**Calculated formation energy, maximum zone-centre phonon frequency without LO shift and mean nearest-neighbour distance for crystals of space group R-3m**

Here we collect 14 crystals of space group R-3m. For each, the formation energy, maximum zone-centre phonon frequency without LO shift and mean nearest-neighbour distance were calculated with SevenNet-0, using SevenNet.

| crystal | formation energy (eV/atom) | max. phonon at Γ, no LO shift (cm⁻¹) | mean nearest-neighbour distance (Å) |
|---|---|---|---|
| NaCrTe2 | -0.5759 | 206.64 | 2.90 |
| Fe2Co3Pt3 | -0.1046 | 236.95 | 2.49 |
| CuMo3 | 0.1979 | 258.34 | 2.67 |
| Mg6As3P | -0.5135 | 317.19 | 2.64 |
| CoNiRu2Si8 | -0.4060 | 317.72 | 2.35 |
| Sr2IN | -1.1867 | 327.68 | 2.88 |
| Al2PN | -0.5310 | 357.09 | 2.21 |
| GaCuF4 | -1.8397 | 454.88 | 2.06 |
| Au2IO3 | 0.0322 | 460.90 | 2.22 |
| Au2BrO3 | 0.0374 | 481.57 | 2.21 |
| AlAgO2 | -1.9846 | 629.04 | 1.99 |
| TiCrC2 | -0.4477 | 770.95 | 2.07 |
| Cs2Ga2SO3 | -1.5636 | 818.65 | 2.32 |
| Zr3Si3N8 | -1.0187 | 875.02 | 1.97 |

For the maximum zone-centre phonon frequency without LO shift, the two extremes are Zr3Si3N8, at 875.02 cm⁻¹, and NaCrTe2, at 206.64 cm⁻¹. There is a general tendency for the mean nearest-neighbour distance to be smaller in crystals whose maximum zone-centre phonon frequency without LO shift is higher. Not every pair follows this. Although Cs2Ga2SO3 has a higher maximum zone-centre phonon frequency without LO shift than GaCuF4 (818.65 cm⁻¹ against 454.88 cm⁻¹), its mean nearest-neighbour distance is larger (2.32 Å against 2.06 Å). Likewise, Sr2IN and Fe2Co3Pt3 do not follow the tendency. With 327.68 cm⁻¹, the maximum zone-centre phonon frequency without LO shift of Sr2IN is higher than the 236.95 cm⁻¹ of Fe2Co3Pt3, but its mean nearest-neighbour distance of 2.88 Å is larger than the 2.49 Å found for Fe2Co3Pt3.